## Maximum atomic spin moments of crystals that contain selenium, as calculated

For 7 crystals that contain selenium we calculated the maximum atomic spin moments with r2SCAN in VASP, and the table collects the results. We took the structures as relaxed with PBEsol and did not relax them again. We didn't compute the mean atomic mass. It is set by the formula of each crystal.

<table>
<tr><th>crystal</th><th>structure</th><th>max. spin moment of an atom (μB)</th><th>mean atomic mass (u)</th></tr>
<tr><td>Ti2Se2O</td><td>P-6m2</td><td>0.937</td><td>53.94</td></tr>
<tr><td>MnZnSe2</td><td>P3m1</td><td>4.413</td><td>69.56</td></tr>
<tr><td>MnSe</td><td>rock salt</td><td>4.300</td><td>66.95</td></tr>
<tr><td>MnCr3Se4</td><td>P2/m</td><td>4.121</td><td>65.85</td></tr>
<tr><td>GdNbSe4</td><td>C2/c</td><td>6.776</td><td>94.34</td></tr>
<tr><td>Li2VSe2</td><td>I222</td><td>2.545</td><td>44.55</td></tr>
<tr><td>MnSe</td><td>Cmc2_1</td><td>4.266</td><td>66.95</td></tr>
</table>

If you sort by mean atomic mass, the maximum atomic spin moment tends to climb along with it. It is a tendency, not a strict rule. Not every pair fits. For Ti2Se2O the mean atomic mass is 53.94 u and for Li2VSe2 it is 44.55 u, so Ti2Se2O is ahead there. Its maximum atomic spin moment, however, is smaller: 0.937 μB for Ti2Se2O, 2.545 μB for Li2VSe2. Of all the crystals here, GdNbSe4 has the largest maximum atomic spin moment, at 6.776 μB, and Ti2Se2O has the smallest, at 0.937 μB.